### Computed work function and density of states near the Fermi level of films with (001) faces

We look at 11 films with (001) faces in this table. The work function and density of states near the Fermi level were calculated with PBEsol, using SIESTA. We did not relax the structures with the same method. That step was done with r2SCAN.

| crystal | crystal structure | film | work function (eV) | DOS within 0.2 eV of the Fermi level (states/eV per atom) |
|---|---|---|---|---|
| RhRu(001) | C2/m | 4.1 Å | 4.925 | 1.55 |
| NiRuMo(001) | C2/m | 6.0 Å | 4.659 | 1.19 |
| NbPt8(001) | I4/mmm | 3.9 Å | 5.405 | 1.05 |
| W3Mo2(001) | C2/m | 5.0 Å | 3.429 | 0.96 |
| CoWP(001) | Pnma | 10.0 Å | 4.126 | 0.62 |
| In2Ni3Bi2(001) | C2/m | 10.2 Å | 3.768 | 0.50 |
| SrSnP(001) | P4/nmm | 8.9 Å | 4.512 | 0.49 |
| YGe3(001) | Cmcm | 3.9 Å | 4.243 | 0.40 |
| Cu5Pt(001) | P2/m | 12.5 Å | 5.001 | 0.38 |
| HfGe2(001) | Cmcm | 9.4 Å | 4.181 | 0.34 |
| YC2(001) | I4/mmm | 6.1 Å | 4.293 | 0.29 |

In this table, the density of states near the Fermi level and the work function show no clear relation. The largest work function belongs to NbPt8(001) (5.405 eV). The smallest work function belongs to W3Mo2(001) (3.429 eV).